Here we collect 12 point defects in crystals that contain silver and their distance to the site's neighbours, maximum gap near the Fermi level and change in volume per atom. Every value was calculated with r2SCAN, using the unnamed plane-wave code.

| crystal | crystal structure | defect | mean distance to neighbours (Å) | max. gap near the Fermi level (eV) | change in volume (%) |
|---|---|---|---|---|---|
| Ag2O | Pn-3m | 25% F | 2.364 | 0.5 | -8.9 |
| ScZrAgSe4 | Imma | N-doped, cell of 56 atoms | 2.138 | 0.6 | -2.0 |
| ZnAg2I4 | Pmn2_1 | Li-doped, cell of 28 atoms | 2.745 | 2.7 | -1.0 |
| GaAgO2 | Pna2_1 | Al-doped, cell of 32 atoms | 1.764 | 0.8 | -0.9 |
| Ag3SbS3 | R3c | As-doped, cell of 42 atoms | 2.288 | 1.2 | -0.8 |
| In4CuAg3Te8 | P-4 | Sb-doped, cell of 32 atoms | 2.712 | 0.4 | -0.3 |
| VAg3Te4 | P-43m | 6.25% Bi | 2.764 | 0.4 | 0.1 |
| Ag2O3 | Fdd2 | 12.5% In | 2.154 | 0.4 | 0.7 |
| Mg2AlAgTe4 | I-42m | Cd-doped, cell of 40 atoms | 2.815 | 2.2 | 0.9 |
| CdAg2SnSeS3 | Cm | 8.33% Cl | 2.776 | 0.3 | 1.2 |
| AgGaS2 | I-42d | 10% In | 2.467 | 1.5 | 1.3 |
| AlAgO2 | P6_3/mmc | 5.56% As | 2.088 | 1.0 | 1.6 |

Sorting by change in volume per atom does not bring the distance to the site's neighbours into any recognisable order. The change in volume per atom ranges from -8.9 % for Ag2O with 25% F up to 1.6 % for AlAgO2 with 5.56% As.